Computed density of states near the Fermi level, band gap, mean nearest-neighbour distance and formation energy of crystals of space group R3c

Listed are 10 crystals of space group R3c with their density of states near the Fermi level, band gap, mean nearest-neighbour distance and formation energy, all calculated with PBE as implemented in VASP.

<table>
<tr><th>crystal</th><th>DOS within 0.2 eV of the Fermi level (states/eV per atom)</th><th>band gap (eV)</th><th>mean nearest-neighbour distance (Å)</th><th>formation energy (eV/atom)</th></tr>
<tr><td>LiAgH3</td><td>0.112</td><td>0.00</td><td>1.9180</td><td>0.069</td></tr>
<tr><td>MnGeSe3</td><td>0.667</td><td>0.00</td><td>2.5325</td><td>-0.248</td></tr>
<tr><td>MnGeS3</td><td>0.574</td><td>0.00</td><td>2.3540</td><td>-0.322</td></tr>
<tr><td>IrRuO3</td><td>0.442</td><td>0.00</td><td>2.0579</td><td>-0.507</td></tr>
<tr><td>RuBiO3</td><td>0.695</td><td>0.00</td><td>2.1291</td><td>-0.929</td></tr>
<tr><td>LiAgCl3</td><td>0.534</td><td>0.00</td><td>2.5695</td><td>-0.935</td></tr>
<tr><td>Zr3CN</td><td>0.780</td><td>0.00</td><td>2.2841</td><td>-1.063</td></tr>
<tr><td>VRuO3</td><td>0.739</td><td>0.00</td><td>1.9550</td><td>-1.597</td></tr>
<tr><td>VInO3</td><td>0.647</td><td>0.00</td><td>2.0322</td><td>-1.844</td></tr>
<tr><td>VCrO3</td><td>0.502</td><td>0.00</td><td>1.9881</td><td>-2.063</td></tr>
</table>

Among these crystals, the largest mean nearest-neighbour distance belongs to LiAgCl3 and the smallest mean nearest-neighbour distance to LiAgH3. The density of states near the Fermi level and the mean nearest-neighbour distance show no clear relation in this table.